We calculate the effective hole mass, effective electron mass and minimum direct gap of 6 crystals of three elements with PBEsol+D3(BJ) in GPAW, and the table below gives the results. We relax the crystal structures with r2SCAN before these calculations.

```
crystal   structure  hole mass (mₑ)  electron mass (mₑ)  minimum direct gap (eV)
Na2HgI4       P-42m            1.03                0.43                     2.01
LiInTe2        P3m1            0.38                0.35                     0.97
K2SnAs2        Ibam            1.30                0.16                     1.05
Zn4BeSe5        I-4            0.26                0.12                     1.66
BeCd4Se5        I-4            0.21                0.08                     0.89
InAlSb2        P3m1            0.07                0.03                     0.32
```

The minimum direct gap tends to rise with the effective electron mass: where the effective electron mass is larger, the minimum direct gap is mostly larger too. LiInTe2 and Zn4BeSe5 go against this tendency: LiInTe2 has the larger effective electron mass (0.35 mₑ against 0.12 mₑ), yet its minimum direct gap is smaller, 0.97 eV against 1.66 eV. Na2HgI4 has the largest minimum direct gap in the table, 2.01 eV, and InAlSb2 has the smallest minimum direct gap, 0.32 eV.